## Defect formation energy and density of states near the Fermi level for a set of point defects in crystals that contain arsenic

For 17 point defects in crystals that contain arsenic, I calculated the defect formation energy and density of states near the Fermi level with r2SCAN in VASP 6.6.1. The results are in the table below.

```
crystal      crystal structure                                      defect  defect formation energy (eV)  DOS within 0.4 eV of the Fermi level (states/eV per atom)
ZrAs                  P6_3/mmc                Zr vacancy, cell of 31 atoms                           0.3                                                      0.386
NiAs                 NiAs type                Ni vacancy, cell of 31 atoms                           0.8                                                      0.504
BaPd2As2                I4/mmm                Pd vacancy, cell of 24 atoms                           0.8                                                      0.480
Cu3AsS4                  P-43m                 S vacancy, cell of 31 atoms                           0.9                                                      0.324
Ti4AlAsC2                P-6m2         Al-on-As antisite, cell of 32 atoms                           1.2                                                      0.421
ScPd7As2                I4/mmm                As vacancy, cell of 29 atoms                           1.7                                                      0.338
Na5Cd2As3               I4/mmm                Cd vacancy, cell of 29 atoms                           1.8                                                      0.425
In7Sb2As5                 Immm  In vacancy (site 2 of 4), cell of 27 atoms                           1.8                                                      0.536
LaRu2As2                I4/mmm           Ru interstitial, cell of 26 atoms                           2.0                                                      0.450
Ga3InSb2As2               Pmm2           In interstitial, cell of 33 atoms                           2.7                                                      0.177
ZrPdAs                   P-62m           As interstitial, cell of 28 atoms                           3.0                                                      0.444
Ga5Sb3As2                  R3m  Ga vacancy (site 2 of 5), cell of 29 atoms                           3.1                                                      0.276
TaSiAs                  P4/nmm         Ta-on-As antisite, cell of 24 atoms                           3.2                                                      0.269
SrPd2AsP                  I4mm           Sr interstitial, cell of 26 atoms                           3.3                                                      0.322
CuAsS                     Pnma           Ar interstitial, cell of 25 atoms                           3.6                                                      0.112
Al5GaAs3N3                P3m1   N vacancy (site 2 of 3), cell of 47 atoms                           3.6                                                      0.130
In4As2PN                   R3m  In vacancy (next to 1 N), cell of 31 atoms                           4.6                                                      0.270
```

The density of states near the Fermi level and the defect formation energy tend to move in opposite directions: crystals with a higher density of states near the Fermi level mostly show a lower defect formation energy. An exception can be seen in the In vacancy in In7Sb2As5, whose density of states near the Fermi level (0.536 states/eV per atom) is higher than that of the Zr vacancy in ZrAs (0.386 states/eV per atom), while its defect formation energy (1.8 eV) is higher than that of the Zr vacancy in ZrAs (0.3 eV). The density of states near the Fermi level is highest for the In vacancy in In7Sb2As5 and lowest for the Ar interstitial in CuAsS, at 0.536 states/eV per atom and 0.112 states/eV per atom.

The defect energies are for neutral defects, with atoms exchanged with the pure elements.